## Computed density of states near the Fermi level, work function, mean nearest-neighbour distance and surface energy for films that contain molybdenum

Below are 10 films that contain molybdenum with their density of states near the Fermi level, work function, mean nearest-neighbour distance and surface energy. We computed them with r2SCAN, using the unnamed code.

```
crystal         crystal structure    film  DOS within 0.2 eV of the Fermi level (states/eV per atom)  work function (eV)  mean nearest-neighbour distance (Å)  surface energy (J/m²)
MoSiC2(11-20)                P3m1   9.3 Å                                                       0.34                4.55                                1.892                  2.028
VMoN2(10-10)                P-3m1   7.2 Å                                                       0.63                4.42                                2.020                  2.359
WMo2C3(11-20)               P-6m2   5.8 Å                                                       0.53                4.41                                2.088                  3.700
ZrMoN2(11-20)               P-6m2   8.9 Å                                                       0.63                3.73                                2.113                  1.770
MoP(11-20)                WC type   9.6 Å                                                       0.83                4.59                                2.417                  2.597
VMo4Si2Ge(101)             I4/mcm   4.3 Å                                                       0.55                4.45                                2.485                  2.085
W3Mo(010)                    Cmmm   4.5 Å                                                       0.86                4.60                                2.585                  3.236
W3Mo2(010)                   Fmmm   6.7 Å                                                       0.83                4.86                                2.678                  3.400
Ta5W4Mo(101)               P4/mmm  12.6 Å                                                       0.69                4.00                                2.704                  3.585
TaW3Mo(010)                  Fmm2   6.7 Å                                                       0.83                4.86                                2.708                  3.341
```

Crystals with a larger mean nearest-neighbour distance mostly have a higher density of states near the Fermi level as well. The trend fails for Ta5W4Mo(101) and MoP(11-20). Ta5W4Mo(101) has the larger mean nearest-neighbour distance of the two, 2.704 Å against 2.417 Å. Still, its density of states near the Fermi level is lower, at 0.69 states/eV per atom against 0.83 states/eV per atom. The largest mean nearest-neighbour distance is found for TaW3Mo(010) (2.708 Å), the smallest mean nearest-neighbour distance for MoSiC2(11-20) (1.892 Å).